**Calculated Young's modulus and mean nearest-neighbour distance for crystals that contain sodium**

This entry collects Young's modulus and mean nearest-neighbour distance of 15 crystals that contain sodium. We calculated everything with PBEsol, using VASP 6.6.1.

| crystal | Young's modulus (GPa) | mean nearest-neighbour distance (Å) |
|---|---|---|
| NaLiN2O6 (R-3) | 50.2 | 1.46 |
| NaTlGeF6 (F-43m) | 40.0 | 2.00 |
| NaCuO (P4/mmm) | 94.7 | 2.00 |
| Na3AuO (Pm-3m) | 53.8 | 2.46 |
| NaAl2AgSe4 (I-4) | 34.0 | 2.48 |
| KNa3H4 (Pm-3m) | 39.0 | 2.53 |
| KNa2AuO (P4/mmm) | 42.6 | 2.55 |
| Na3CaYS4 (P-43m) | 32.2 | 2.68 |
| Na2Cd3Se4 (P-43m) | 31.1 | 2.71 |
| Na2BrF (P4/mmm) | 39.6 | 2.72 |
| K3NaH4 (Pm-3m) | 29.7 | 2.72 |
| NaSr2SiI (P4mm) | 17.4 | 3.02 |
| KNa3Br4 (Pm-3m) | 26.6 | 3.06 |
| Cs2NaBr3 (P-3m1) | 15.8 | 3.33 |
| Na2Li (Cmcm) | 6.9 | 3.35 |

Young's modulus and mean nearest-neighbour distance tend to move in opposite directions here: where the Young's modulus is higher, the mean nearest-neighbour distance is mostly smaller. Compare Na2BrF with Na3CaYS4: Young's modulus is 39.6 GPa and 32.2 GPa, mean nearest-neighbour distance is 2.72 Å and 2.68 Å. So Na2BrF has the higher Young's modulus but the larger mean nearest-neighbour distance. The mean nearest-neighbour distance of Na2Li is largest in the table at 3.35 Å, while that of NaLiN2O6 is smallest at 1.46 Å.